### Density and volume per atom for a set of crystals of space group R3m

The 18 crystals of space group R3m in the table are listed with their density and volume per atom. These were obtained from calculations with PBE in VASP. The mean atomic mass is not a calculated result. It follows from the formula.

```json
[
  {"crystal": "In3B2Sb3As2", "density (g/cm³)": 5.458, "volume per atom (Å³)": 26.8, "mean atomic mass (u)": 88},
  {"crystal": "AgPtRu3", "density (g/cm³)": 13.505, "volume per atom (Å³)": 14.9, "mean atomic mass (u)": 121},
  {"crystal": "CrAgSe2", "density (g/cm³)": 6.150, "volume per atom (Å³)": 21.5, "mean atomic mass (u)": 79},
  {"crystal": "Al2CoNi", "density (g/cm³)": 5.467, "volume per atom (Å³)": 13.0, "mean atomic mass (u)": 43},
  {"crystal": "Ga5In2As7", "density (g/cm³)": 5.144, "volume per atom (Å³)": 25.4, "mean atomic mass (u)": 79},
  {"crystal": "Mo4SeS7", "density (g/cm³)": 5.047, "volume per atom (Å³)": 18.8, "mean atomic mass (u)": 57},
  {"crystal": "Cu4SnAs10", "density (g/cm³)": 5.370, "volume per atom (Å³)": 23.1, "mean atomic mass (u)": 75},
  {"crystal": "Mg2Zn3O5", "density (g/cm³)": 4.383, "volume per atom (Å³)": 12.3, "mean atomic mass (u)": 32},
  {"crystal": "GaInAs2", "density (g/cm³)": 5.200, "volume per atom (Å³)": 26.7, "mean atomic mass (u)": 84},
  {"crystal": "Al4As3N", "density (g/cm³)": 3.586, "volume per atom (Å³)": 20.1, "mean atomic mass (u)": 43},
  {"crystal": "Tl3SbO3", "density (g/cm³)": 7.892, "volume per atom (Å³)": 23.5, "mean atomic mass (u)": 112},
  {"crystal": "SrTiNi2Sb2", "density (g/cm³)": 6.330, "volume per atom (Å³)": 21.7, "mean atomic mass (u)": 83},
  {"crystal": "Si4Ge5Pb", "density (g/cm³)": 4.734, "volume per atom (Å³)": 23.9, "mean atomic mass (u)": 68},
  {"crystal": "Ca2Zn5O7", "density (g/cm³)": 4.442, "volume per atom (Å³)": 13.9, "mean atomic mass (u)": 37},
  {"crystal": "Ga2SbN", "density (g/cm³)": 5.714, "volume per atom (Å³)": 20.0, "mean atomic mass (u)": 69},
  {"crystal": "GaIn3BN5", "density (g/cm³)": 6.215, "volume per atom (Å³)": 13.2, "mean atomic mass (u)": 50},
  {"crystal": "Al3CoN", "density (g/cm³)": 3.913, "volume per atom (Å³)": 13.1, "mean atomic mass (u)": 31},
  {"crystal": "MgIrSb2", "density (g/cm³)": 6.415, "volume per atom (Å³)": 29.8, "mean atomic mass (u)": 115}
]
```

The volume per atom ranges from 12.3 Å³ for Mg2Zn3O5 to 29.8 Å³ for MgIrSb2. Crystals with a higher mean atomic mass mostly have a larger volume per atom as well. Compare AgPtRu3 with Si4Ge5Pb: the mean atomic mass is 121 u and 68 u, so AgPtRu3 has the higher mean atomic mass. The volume per atom of AgPtRu3 (14.9 Å³) is nevertheless smaller than that of Si4Ge5Pb (23.9 Å³).